**Crystals of space group P4/mmm, extinction coefficient at 589 nm and minimum direct gap**

The table lists extinction coefficient at 589 nm and minimum direct gap for 6 crystals of space group P4/mmm, all computed with r2SCAN in VASP.

```json
[
  {"crystal": "ZrSnPb2O6", "extinction coefficient at 589 nm": 0.00, "minimum direct gap (eV)": 2.962},
  {"crystal": "LaYAl2O6", "extinction coefficient at 589 nm": 0.00, "minimum direct gap (eV)": 4.081},
  {"crystal": "CaMg2PN", "extinction coefficient at 589 nm": 0.55, "minimum direct gap (eV)": 0.641},
  {"crystal": "CaMg2AsN", "extinction coefficient at 589 nm": 0.60, "minimum direct gap (eV)": 0.400},
  {"crystal": "CaMg2SbN", "extinction coefficient at 589 nm": 0.69, "minimum direct gap (eV)": 0.465},
  {"crystal": "Ca6SiSnO2", "extinction coefficient at 589 nm": 0.84, "minimum direct gap (eV)": 0.146}
]
```

CaMg2PN 0.55, CaMg2AsN 0.60, CaMg2SbN 0.69: the extinction coefficient at 589 nm increases at each step down the group. Crystals with a larger minimum direct gap mostly have a lower extinction coefficient at 589 nm. One exception is CaMg2SbN. Its minimum direct gap is larger than that of CaMg2AsN (0.465 eV vs 0.400 eV), but its extinction coefficient at 589 nm is higher (0.69 vs 0.60). Split the table: the 3 crystals that contain oxygen average 0.28 in extinction coefficient at 589 nm, the others 0.61.